### Table of bulk modulus, formation energy and shear modulus for crystals of space group Pmmm

With MACE-MPA-0 in MACE, we calculate the bulk modulus, formation energy and shear modulus of 9 crystals of space group Pmmm and list them below.

```
crystal        bulk modulus (GPa)  formation energy (eV/atom)  shear modulus (GPa)
TaRu2W                     242.33                      -0.071                 75.5
Fe3Ni8Pt                   214.75                      -0.113                102.4
Fe3Co2Ni7                  201.61                      -0.067                 99.9
TiNbAl2Co2Pt2              190.34                      -0.580                 67.1
ZrHfGe2O8                  189.38                      -2.581                 93.3
TiSnO4                     187.77                      -2.467                 90.4
MnNi2Pt                    180.94                      -0.132                 81.2
Ga2Fe3Ag3                  103.16                       0.141                 38.6
Mg3SiTe                     38.70                      -0.175                 13.8
```

We see no clear link between the bulk modulus and the formation energy here. The formation energy is highest for Ga2Fe3Ag3 and lowest for ZrHfGe2O8: 0.141 eV/atom against -2.581 eV/atom.